**Computed distance to the site's neighbours, change in volume per atom and gap between filled and empty levels for a set of point defects in crystals that contain iodine**

The table lists the distance to the site's neighbours, change in volume per atom and gap between filled and empty levels of 7 point defects in crystals that contain iodine, which I calculated with r2SCAN+D3(BJ) in the unnamed plane-wave code.

<table>
<tr><th>crystal</th><th>crystal structure</th><th>defect</th><th>mean distance to neighbours (Å)</th><th>change in volume (%)</th><th>gap between filled and empty levels (eV)</th></tr>
<tr><td>BiI</td><td>C2/m</td><td>S-doped, cell of 24 atoms</td><td>2.60</td><td>-2.67</td><td>0.000</td></tr>
<tr><td>Bi2TeI</td><td>R-3m</td><td>P-doped, cell of 32 atoms</td><td>2.73</td><td>-2.70</td><td>0.000</td></tr>
<tr><td>K3I2Cl</td><td>P-3m1</td><td>S-doped, cell of 24 atoms</td><td>3.32</td><td>-2.10</td><td>0.000</td></tr>
<tr><td>Ga2SnI6</td><td>R3</td><td>In-doped, cell of 36 atoms</td><td>3.19</td><td>-0.46</td><td>0.333</td></tr>
<tr><td>SbI3Cl8</td><td>P-1</td><td>Se-doped, cell of 36 atoms</td><td>2.45</td><td>0.92</td><td>0.720</td></tr>
<tr><td>NbI2O</td><td>C2</td><td>12.5% Ta</td><td>1.94</td><td>-0.19</td><td>1.030</td></tr>
<tr><td>ZrI2Cl2</td><td>P2/c</td><td>Br-doped, cell of 30 atoms</td><td>2.73</td><td>0.64</td><td>2.395</td></tr>
</table>

In general, where the gap between filled and empty levels is larger, the change in volume per atom tends to be larger too. One exception is NbI2O with 12.5% Ta: its gap between filled and empty levels is larger than that of Se-doped SbI3Cl8 (1.030 eV against 0.720 eV), yet its change in volume per atom is smaller (-0.19 % against 0.92 %).